### Table of formation energies for crystals of space group P4/mmm

The table lists the formation energies of 9 crystals of space group P4/mmm, calculated with r2SCAN in GPAW 26.7.0. Mean atomic masses were computed from the formula of each crystal and are not results of the calculations.

```json
[
  {"crystal": "Sr2NbPbO6", "mean atomic mass (u)": 57.13, "formation energy (eV/atom)": -2.4989},
  {"crystal": "ZnSnS2", "mean atomic mass (u)": 62.05, "formation energy (eV/atom)": -0.4244},
  {"crystal": "Ba3ZrHf2O9", "mean atomic mass (u)": 66.95, "formation energy (eV/atom)": -3.6218},
  {"crystal": "Cs2GaTlCl6", "mean atomic mass (u)": 75.26, "formation energy (eV/atom)": -1.5739},
  {"crystal": "Y2GaInAs4", "mean atomic mass (u)": 82.76, "formation energy (eV/atom)": -0.8369},
  {"crystal": "Sn4Se3S", "mean atomic mass (u)": 92.98, "formation energy (eV/atom)": -0.3992},
  {"crystal": "Cd7Sb", "mean atomic mass (u)": 113.58, "formation energy (eV/atom)": 0.0711},
  {"crystal": "SnPbTeSe", "mean atomic mass (u)": 133.12, "formation energy (eV/atom)": -0.4068},
  {"crystal": "GaIrRe6", "mean atomic mass (u)": 172.40, "formation energy (eV/atom)": 0.1030}
]
```

- For most pairs of crystals in the table, the one with the higher formation energy also has the higher mean atomic mass.
- Although the formation energy of ZnSnS2 (-0.4244 eV/atom) is higher than that of Cs2GaTlCl6 (-1.5739 eV/atom), the mean atomic mass of ZnSnS2 (62.05 u) is lower than that of Cs2GaTlCl6 (75.26 u).
- Of the crystals in the table, GaIrRe6 has the highest formation energy (0.1030 eV/atom) and Ba3ZrHf2O9 the lowest formation energy (-3.6218 eV/atom).